For 6 crystals of the CsCl type that contain chlorine, the band gap and lattice parameter a were calculated with PBEsol, using VASP, and the results are collected in the following table. The column with the mean atomic mass requires no calculation, since it is determined by the formula alone.

```
crystal  band gap (eV)  mean atomic mass (u)  a (Å)
CsCl               5.1                  84.2  4.072
KCl                5.0                  37.3  3.743
RbCl               4.9                  60.5  3.893
NaCl               4.0                  29.2  3.448
TlCl               1.8                 119.9  3.767
AgCl               0.5                  71.7  3.331
```

The band gap is largest for CsCl, at 5.1 eV, and smallest for AgCl, at 0.5 eV. In general, a larger band gap goes together with a larger lattice parameter a. Compare KCl with RbCl. The band gap is larger for KCl (5.0 eV, against 4.9 eV), while the lattice parameter a of KCl is smaller (3.743 Å, against 3.893 Å). Along NaCl 4.0 eV, KCl 5.0 eV, RbCl 4.9 eV, CsCl 5.1 eV, where one element descends its group, the band gap does not move steadily up or down.